**Crystals that contain phosphorus: mean nearest-neighbour distance, Debye temperature and shear modulus**

Here we turn to 6 crystals that contain phosphorus. Their mean nearest-neighbour distance, Debye temperature and shear modulus, as calculated with PET-MAD-S 1.6 in UPET 0.3.1, are listed in the table that follows.

| crystal | mean nearest-neighbour distance (Å) | elastic Debye temperature (K) | shear modulus (GPa) |
|---|---|---|---|
| Al3GaPN3 (P1) | 1.9624 | 696.1 | 88 |
| In4PN3 (P-43m) | 2.2362 | 336.8 | 43 |
| GaIn4BAs3P3 (Cm) | 2.3325 | 311.8 | 37 |
| AlGa3Bi3P (Pmm2) | 2.6288 | 229.3 | 29 |
| AlGa3Bi2SbP (Cm) | 2.5271 | 244.3 | 30 |
| Al5In2Sb4AsP2 (Cm) | 2.5335 | 292.8 | 30 |

The table suggests that the Debye temperature generally follows the shear modulus: crystals whose shear modulus is higher mostly have a Debye temperature that is higher too.